Listed below are 9 crystals of space group P4mm with their minimum optical phonon frequency, elastic constant C33, Poisson's ratio and formation energy. All values were calculated with MACE-MPA-0 in MACE.

```json
[
  {"crystal": "VSiGe", "min. optical phonon at Γ (cm⁻¹)": 81.4, "C33 (GPa)": 305, "Poisson's ratio": 0.227, "formation energy (eV/atom)": -0.26},
  {"crystal": "Al2CoCu3", "min. optical phonon at Γ (cm⁻¹)": 116.6, "C33 (GPa)": 182, "Poisson's ratio": 0.344, "formation energy (eV/atom)": -0.22},
  {"crystal": "Pt2SiGe", "min. optical phonon at Γ (cm⁻¹)": 75.0, "C33 (GPa)": 368, "Poisson's ratio": 0.352, "formation energy (eV/atom)": -0.47},
  {"crystal": "FeNi4Pd2Pt", "min. optical phonon at Γ (cm⁻¹)": 100.9, "C33 (GPa)": 260, "Poisson's ratio": 0.320, "formation energy (eV/atom)": -0.05},
  {"crystal": "TiNi3Ru3Mo", "min. optical phonon at Γ (cm⁻¹)": 109.3, "C33 (GPa)": 282, "Poisson's ratio": 0.316, "formation energy (eV/atom)": -0.18},
  {"crystal": "Ti2V2SiGe", "min. optical phonon at Γ (cm⁻¹)": 133.7, "C33 (GPa)": 314, "Poisson's ratio": 0.296, "formation energy (eV/atom)": -0.64},
  {"crystal": "Al3NiIrRu", "min. optical phonon at Γ (cm⁻¹)": 97.8, "C33 (GPa)": 334, "Poisson's ratio": 0.269, "formation energy (eV/atom)": -0.78},
  {"crystal": "Hf2Si2SeS", "min. optical phonon at Γ (cm⁻¹)": 92.3, "C33 (GPa)": 174, "Poisson's ratio": 0.219, "formation energy (eV/atom)": -1.07},
  {"crystal": "TaAl3Rh2", "min. optical phonon at Γ (cm⁻¹)": 91.0, "C33 (GPa)": 239, "Poisson's ratio": 0.349, "formation energy (eV/atom)": -0.67}
]
```

Of all crystals listed, Pt2SiGe has the highest elastic constant C33, at 368 GPa, and Hf2Si2SeS the lowest, at 174 GPa. No clear tendency is found when the elastic constant C33 is compared with the minimum optical phonon frequency in this set. A mean elastic constant C33 of 329 GPa is found for the 3 crystals that contain germanium, compared with 245 GPa for the rest.